### Calculated band gap, bulk modulus and shear modulus of crystals of two elements

For 9 crystals of two elements, the band gap, bulk modulus and shear modulus given here were calculated with PW91, using GPAW.

| crystal | band gap (eV) | bulk modulus (GPa) | shear modulus (GPa) |
|---|---|---|---|
| YPb3 (Cu3Au type) | 0.000 | 50.24 | 9.3 |
| InSb (zinc blende) | 0.000 | 37.61 | 20.1 |
| InP (zinc blende) | 0.437 | 60.96 | 31.8 |
| CdSe (wurtzite) | 0.520 | 45.94 | 14.9 |
| ZnO (zinc blende) | 0.665 | 132.37 | 41.3 |
| AlSb (wurtzite) | 0.973 | 50.12 | 28.5 |
| GaN (NiAs type) | 0.993 | 216.58 | 65.3 |
| BAs (zinc blende) | 1.227 | 132.60 | 125.7 |
| ZnS (zinc blende) | 1.995 | 70.68 | 33.6 |

The band gap and the shear modulus tend to rise together: a larger band gap usually comes with a higher shear modulus. Not every pair follows the pattern. For ZnS and GaN, the band gaps are 1.995 eV and 0.993 eV, so ZnS has the larger band gap, yet the shear moduli are 33.6 GPa and 65.3 GPa, and the shear modulus of ZnS is the lower one.